A worked example: density of states near the Fermi level, distance to the site's neighbours and substitution energy in point defects in crystals that contain tantalum

Each row of the table is one of 13 point defects in crystals that contain tantalum, and the columns give the density of states near the Fermi level, distance to the site's neighbours and substitution energy. These values were obtained by calculation with PBE in GPAW.

\begin{tabular}{lrrrrr}
\hline
crystal & crystal structure & defect & DOS within 0.4 eV of the Fermi level (states/eV per atom) & mean distance to neighbours (Å) & substitution energy (eV) \\
\hline
TaNbCo6 & P4/mmm & W-doped, cell of 32 atoms & 1.04 & 2.542 & 0.6 \\
TaSiGe & P3\_212 & Sn-doped, cell of 27 atoms & 0.36 & 2.898 & 4.3 \\
TaSiC2 & P3m1 & Ga-doped, cell of 36 atoms & 0.25 & 2.102 & 0.9 \\
TaSi3C4 & P3m1 & V-doped, cell of 32 atoms & 0.22 & 1.992 & -0.3 \\
TiTaWC3 & I4mm & Nb-doped, cell of 30 atoms & 0.33 & 2.210 & 0.1 \\
HfTaNbC3 & P3m1 & Zr-doped, cell of 24 atoms & 0.28 & 2.298 & -0.7 \\
TaB2 & P6/mmm & Nb-doped, +0.75\% biaxial strain in the (0001) plane, cell of 24 atoms & 0.32 & 2.450 & -0.3 \\
Ta2Ga3 & P4/m & Cd-doped, cell of 30 atoms & 0.45 & 2.920 & 0.6 \\
Ta2VB6 & R-3m & Mo-doped, cell of 36 atoms & 0.41 & 2.433 & 1.3 \\
ZrTa4C5 & R-3m & Mn-doped, cell of 40 atoms & 0.32 & 2.234 & 3.6 \\
Ta & bcc & Nb-doped, cell of 32 atoms & 1.32 & 2.864 & 0.0 \\
TiTaNbC3 & P3m1 & Hf-doped, cell of 24 atoms & 0.33 & 2.260 & 0.0 \\
Hf3TaC4 & R-3m & B-doped, cell of 32 atoms & 0.22 & 2.339 & 1.2 \\
\hline
\end{tabular}

The largest distance to the site's neighbours belongs to Cd-doped Ta2Ga3 (2.920 Å), the smallest to V-doped TaSi3C4 (1.992 Å). A crystal with a larger distance to the site's neighbours will, more often than not, also have a higher density of states near the Fermi level. The trend breaks for B-doped Hf3TaC4 and Nb-doped TiTaWC3: B-doped Hf3TaC4 has a larger distance to the site's neighbours (2.339 Å, against 2.210 Å for Nb-doped TiTaWC3), but the density of states near the Fermi level of B-doped Hf3TaC4 is lower, at 0.22 states/eV per atom against 0.33 states/eV per atom. A mean distance to the site's neighbours of 2.205 Å for the 7 crystals that contain carbon stands against 2.684 Å for all the others. A close match in distance to the site's neighbours does not mean a close match in density of states near the Fermi level. With 2.898 Å and 2.864 Å, Sn-doped TaSiGe and Nb-doped Ta are nearly equal in distance to the site's neighbours, yet their density of states near the Fermi level is 0.36 states/eV per atom and 1.32 states/eV per atom. Each defect is neutral, and its energy is for atoms exchanged with the pure elements.